Using HSE06 as implemented in the unnamed plane-wave code, the density of states near the Fermi level and Fermi velocity were calculated for 6 crystals of space group Cmmm that contain copper. The results are shown below. The crystal structures used here had been relaxed beforehand with r2SCAN. The mean atomic mass is taken from the formula, not computed in the calculations.

```
crystal,DOS within 0.2 eV of the Fermi level (states/eV per atom),mean Fermi velocity (×10⁵ m/s),mean atomic mass (u)
Cu3Ag,0.2,13.3,75
CuAu3,0.3,12.6,164
NiCu3,0.3,7.8,62
Cu3Rh,0.5,5.1,73
Nb3Cu,0.6,5.0,86
CuPt3,0.6,6.7,162
```

Crystals with a higher Fermi velocity mostly have a lower density of states near the Fermi level. A case that runs against it is CuPt3, whose Fermi velocity of 6.7 ×10⁵ m/s exceeds the 5.1 ×10⁵ m/s of Cu3Rh, while its density of states near the Fermi level of 0.6 states/eV per atom is higher than the value for Cu3Rh, 0.5 states/eV per atom.